### Table of density and lattice parameter a for crystals of space group P6_3mc that contain antimony

This table gives calculated values of the density and lattice parameter a for 6 crystals of space group P6_3mc that contain antimony. The calculations were carried out with PBE in GPAW. The column for mean atomic mass comes from the chemical formula alone and not from the calculations.

```
crystal,density (g/cm³),a (Å),mean atomic mass (u)
Ga2InSb3,5.36,4.47,103
NaSnSb,4.48,4.36,88
CaIn2SbP,4.84,4.29,84
ScVSbP,5.52,3.64,62
NbSbC2,4.95,3.40,60
VSbC2,5.80,3.35,49
```

Among the crystals in the table, Ga2InSb3 has the largest lattice parameter a, at 4.47 Å, and VSbC2 the smallest, at 3.35 Å. Every crystal occupies the same position whether the list is ordered by mean atomic mass or by lattice parameter a.